# Computed effective electron mass, minimum optical phonon frequency and minimum direct gap of crystals of space group R3m

Listed below are 19 crystals of space group R3m. For each, the effective electron mass, minimum optical phonon frequency and minimum direct gap were calculated with PBE, using VASP 6.6.1.

```
crystal	electron mass (mₑ)	min. optical phonon at Γ (cm⁻¹)	minimum direct gap (eV)
ZrAlAg2BO6	0.358	-223.37	1.0
BaSrZr2O6	0.538	-126.90	3.2
ZnPbTe2	0.422	22.05	1.4
MgCd4Se5	0.080	24.06	0.7
Mg2Cd2Te3Se	0.111	26.01	0.7
Zn4CdSe4S	0.091	30.04	0.7
Al4GaSb5	0.054	34.73	0.5
MgHgS2	0.111	46.14	0.7
CsKICl	0.392	48.42	3.8
Ga5AsP4	0.084	52.87	1.1
GeSnS2	0.218	59.63	0.4
NaSbSeS	0.199	62.14	1.1
Al5AsP4	0.334	62.91	2.3
NaBiTeSe	0.147	68.20	1.3
KScPBr	1.429	69.55	2.2
Mg2ZnCdO4	0.240	92.40	1.4
Sc2AlGaN4	0.388	105.90	1.5
Sc2O3	0.890	128.51	3.6
MgSiN2	0.261	203.78	1.4
```

- Among these crystals, the minimum direct gap is largest for CsKICl (3.8 eV). It is smallest for GeSnS2 (0.4 eV).
- The effective electron mass mostly rises with the minimum direct gap. Crystals with a larger minimum direct gap usually show a larger effective electron mass.
- Ga5AsP4 and GeSnS2 form an exception. The minimum direct gap of Ga5AsP4 is 1.1 eV, against 0.4 eV for GeSnS2. The effective electron mass of Ga5AsP4 is 0.084 mₑ, which is smaller than the 0.218 mₑ of GeSnS2.

The phonon frequencies below follow the usual convention for imaginary modes. A negative value marks an imaginary frequency. It means the structure, in this form, is not stable.